**Table of crystals of space group C2/m with their formation energy and density of states near the Fermi level**

Here are 9 crystals of space group C2/m with their formation energy and density of states near the Fermi level. The values come from PBE calculations run in CP2K. The mean atomic mass isn't a calculated result. It follows directly from the formula.

| crystal | mean atomic mass (u) | formation energy (eV/atom) | DOS within 0.2 eV of the Fermi level (states/eV per atom) |
|---|---|---|---|
| Al5Co2Pt3 | 84 | -0.789 | 0.417 |
| Al5Co2Ru3 | 56 | -0.623 | 0.619 |
| TaNb3P4 | 73 | -0.623 | 0.728 |
| ZrCS | 45 | -0.584 | 0.240 |
| HfNbAl6 | 54 | -0.406 | 0.268 |
| VWSi4 | 58 | -0.351 | 0.328 |
| Ti3Al4 | 36 | -0.273 | 0.744 |
| TaWSi2Ge2 | 94 | -0.134 | 0.257 |
| Al5Ag | 40 | -0.011 | 0.338 |

Of all the crystals listed, Ti3Al4 has the highest density of states near the Fermi level and ZrCS the lowest density of states near the Fermi level: 0.744 states/eV per atom and 0.240 states/eV per atom, respectively. The formation energy and the density of states near the Fermi level don't appear to be related in any obvious way here.